With r2SCAN in GPAW, the degrees of spin polarisation near the Fermi level were calculated for 14 crystals that contain selenium. The results are listed in the table. Before these calculations, the structures had been relaxed with PBE+D3(BJ). The mean atomic mass was not calculated here. It is given by the chemical formula alone.

| crystal | structure | degree of spin polarisation (%) | mean atomic mass (u) |
|---|---|---|---|
| VMoSeS3 | P3m1 | 60.5 | 54 |
| VSeS | P-6m2 | 28.8 | 54 |
| VSeS | P6_3mc | 30.7 | 54 |
| TiReSeS3 | P3m1 | 71.5 | 68 |
| VSn2Se4S2 | C2/m | 64.9 | 74 |
| ReMoSeS3 | P3m1 | 57.5 | 76 |
| NbVSe4 | P-6m2 | 8.4 | 77 |
| ReMoSe2S2 | P-6m2 | 59.8 | 84 |
| YMoSe3 | P3m1 | 27.1 | 84 |
| ReWSeS3 | P3m1 | 64.2 | 91 |
| HfVSe4 | P2/m | 63.9 | 91 |
| ReWSe2S2 | P-6m2 | 58.7 | 99 |
| TaReSe4 | P-6m2 | 20.2 | 114 |
| ReWSe4 | P-6m2 | 73.4 | 114 |

For these crystals, the degree of spin polarisation near the Fermi level cannot be told from the mean atomic mass. No clear relation is found. The degree of spin polarisation near the Fermi level ranges from 8.4 % for NbVSe4 to 73.4 % for ReWSe4. A close pair in mean atomic mass is formed by ReMoSeS3 and NbVSe4, with 76 u and 77 u. In degree of spin polarisation near the Fermi level they are clearly apart: 57.5 % and 8.4 %. Of these crystals, 3 contain tungsten. Their mean degree of spin polarisation near the Fermi level is 65.4 %. For the others, it is 44.8 %.

These results do not establish that all of the crystals can be made. Some exist only on paper.